# A table of films that contain indium with minimum direct gap and ionisation energy

So we have 12 films that contain indium. For each, the table shows the minimum direct gap and ionisation energy, calculated with PBE. The code was VASP. One thing to know: the crystal structures came from an earlier relaxation with LDA.

| crystal | crystal structure | film | minimum direct gap (eV) | ionisation energy (eV) |
|---|---|---|---|---|
| Ga3InO6(100) | – | 12 Å, In at the surface | 2.32 | 6.6 |
| In2O3(0001) | R-3c | 9.6 Å | 1.58 | 6.3 |
| GaInN2(11-20) | – | 8 Å, In at the surface | 0.82 | 5.3 |
| InP(10-10) | wurtzite | 7.1 Å | 1.27 | 5.1 |
| InN(10-10) | wurtzite | 6.1 Å | 0.58 | 5.0 |
| InTlTe2(101) | I4/mcm | 5.4 Å | 0.96 | 4.8 |
| GaInSb2(11-20) | R3m | 4.4 Å | 1.33 | 4.8 |
| Al2InSb3(11-20) | P3m1 | 8.8 Å | 1.12 | 4.7 |
| InCuTe2(110) | I-42d | 6.5 Å | 0.69 | 4.7 |
| AlIn2Sb3(11-20) | P3m1 | 9.0 Å | 1.16 | 4.6 |
| ScInN2(010) | Pmmn | 9.0 Å | 2.01 | 4.0 |
| Y2Ga5In3N10(11-20) | – | 8 Å, Y at the surface | 1.26 | 3.6 |

Which crystal has the largest minimum direct gap? That's Ga3InO6(100), at 2.32 eV. The smallest belongs to InN(10-10), at 0.58 eV. Sort by the ionisation energy and look at the minimum direct gap. It jumps around. No clear relation.